Calculated values of density, volume per atom and band gap for crystals of space group R3m that contain oxygen

The table below lists the density, volume per atom and band gap of 10 crystals of space group R3m that contain oxygen, which I calculated with PBE in VASP 6.6.1.

```
crystal,density (g/cm³),volume per atom (Å³),band gap (eV)
MgAl2O4,3.5,9.67,4.40
ScBiO3,6.6,15.14,2.84
K2TaNbO6,5.6,13.24,2.28
Mg4Zn3O7,4.9,9.85,2.17
BaSnO2,5.5,21.85,1.79
AlAgO2,6.2,11.10,1.07
Ga3BiO7,6.2,12.90,0.44
GaAgO2,7.2,12.15,0.28
FeAgTeO,6.5,19.66,0.00
InAgO2,7.2,14.69,0.00
```

Of the crystals in the table, 4 contain silver. Their mean density is 6.8 g/cm³, while that of the others is 5.4 g/cm³. There is a general tendency for the density to be lower when the band gap is larger. For ScBiO3 and BaSnO2, the trend is reversed: ScBiO3 has the larger band gap of the two (2.84 eV and 1.79 eV), but the density of ScBiO3 (6.6 g/cm³) is higher than that of BaSnO2 (5.5 g/cm³).

As is usual for PBE, the calculated band gaps are likely smaller than measured values.